Calculated maximum zone-centre phonon frequency without LO shift, lattice parameter a and minimum optical phonon frequency for crystals of space group Fm-3m that contain sulfur

This table holds calculated values of the maximum zone-centre phonon frequency without LO shift, lattice parameter a and minimum optical phonon frequency for 10 crystals of space group Fm-3m that contain sulfur. The calculations were done in UPET 0.3.1 at the PET-MAD-S 1.6 level.

| crystal | max. phonon at Γ, no LO shift (cm⁻¹) | a (Å) | min. optical phonon at Γ (cm⁻¹) |
|---|---|---|---|
| ScPb2BiS6 | 358.1 | 10.08 | −167 |
| AlPb2PS6 | 368.6 | 9.32 | −165 |
| ScPb2SbS6 | 422.9 | 9.86 | −173 |
| YPb2PS6 | 423.5 | 9.65 | −167 |
| WPb3S6 | 454.0 | 10.12 | −179 |
| Ba2ZnWS6 | 459.5 | 9.68 | −64 |
| Ba2MgWS6 | 460.3 | 9.75 | −53 |
| Ba3WS6 | 462.5 | 10.50 | −113 |
| Mg3WS6 | 492.6 | 9.50 | −215 |
| Ba2SrSO6 | 756.5 | 8.17 | 123 |

Ba3WS6 has the largest lattice parameter a of the table, 10.50 Å. At the other end is Ba2SrSO6, with 8.17 Å. If we compare the lattice parameter a with the minimum optical phonon frequency, no consistent pattern appears for these crystals.

Some of the phonon frequencies in the table are listed as negative numbers. By convention, these are imaginary frequencies, and their presence means the structure is not stable as it stands.